Calculated maximum atomic spin moments for crystals that contain silver

For 8 crystals that contain silver, we calculated the maximum atomic spin moments with HSE06 in VASP 6.6.1, and the results are collected below. The geometries used here come from an earlier relaxation with r2SCAN. The mean atomic mass is not a calculated result. It follows directly from the chemical formula.

| crystal | structure | max. spin moment of an atom (μB) | mean atomic mass (u) |
|---|---|---|---|
| MnAg3 | Cu3Au type | 4.51 | 95 |
| TlFeAg2S4 | I-4 | 3.85 | 76 |
| Mn2GaAgSe4 | I-42m | 4.51 | 75 |
| VBeAg2Se4 | I-4 | 1.25 | 74 |
| VTlAgF6 | F-43m | 1.05 | 53 |
| KMnAgCl6 | P312 | 3.36 | 46 |
| VInAgF6 | F-43m | 1.05 | 43 |
| NaVAgF6 | F-43m | 1.02 | 33 |

Mn2GaAgSe4 and VBeAg2Se4 have almost the same mean atomic mass (75 u and 74 u), but their maximum atomic spin moment differs clearly: 4.51 μB against 1.25 μB. A higher mean atomic mass tends to go with a larger maximum atomic spin moment, although not in every case.

Comparing TlFeAg2S4 and Mn2GaAgSe4 shows an exception. The mean atomic mass is higher for TlFeAg2S4 (76 u) than for Mn2GaAgSe4 (75 u). The maximum atomic spin moment, however, is smaller for TlFeAg2S4 (3.85 μB) than for Mn2GaAgSe4 (4.51 μB). The mean maximum atomic spin moment is 1.09 μB for the 4 crystals that contain vanadium and 4.06 μB for all the others.